# Crystals of space group P-6m2: calculated formation energy, mean nearest-neighbour distance and density

This table records the calculated formation energy, mean nearest-neighbour distance and density for 20 crystals of space group P-6m2. All calculations were done with PBEsol in the unnamed plane-wave code.

```
crystal,formation energy (eV/atom),mean nearest-neighbour distance (Å),density (g/cm³)
Na3I2Br,-1.4668,3.113,3.6
LaSc7,0.0421,3.227,3.8
InAsS2,0.0303,2.583,4.8
K3In3Bi2,-0.0698,3.277,5.0
ScIn3C3,0.9683,2.154,5.8
VIn2CS,0.2104,2.415,5.8
HfNbAl3C4,-0.4168,2.072,6.5
HgPb5S6,-0.3769,2.771,6.5
ZrTiN2,-1.7966,2.175,6.6
ZnIn2SnO6,-1.4558,2.038,6.7
AlCu2Ag,0.2087,2.439,6.9
La6InAg,-0.1653,3.301,7.4
ZrPd6Si3Ge3,-0.4587,2.509,8.5
ZrRu6Si3Ge3,-0.3198,2.468,8.7
TaWMoP3,-0.7535,2.457,10.5
RhMo3,0.1456,2.711,10.9
GaRu6Sn,0.1634,2.681,11.6
NbWC2,-0.2298,2.204,11.6
TaAlW,0.2185,2.672,13.1
Cu5Pt3,0.0980,2.413,13.8
```

No clear connection between the density and the mean nearest-neighbour distance was found in this set. Although their density was almost equal, at 6.5 g/cm³ for HgPb5S6 and 6.6 g/cm³ for ZrTiN2, the mean nearest-neighbour distance differed clearly, with 2.771 Å for HgPb5S6 and 2.175 Å for ZrTiN2. Splitting the table gave a mean density of 11.7 g/cm³ for the 3 crystals that contain tungsten and of 7.2 g/cm³ for the rest. The highest density in the table was found for Cu5Pt3 (13.8 g/cm³), the lowest density for Na3I2Br (3.6 g/cm³).

We did not determine whether every crystal in the list can be made. Some of them exist only on paper, and calculations of this kind do not decide the question.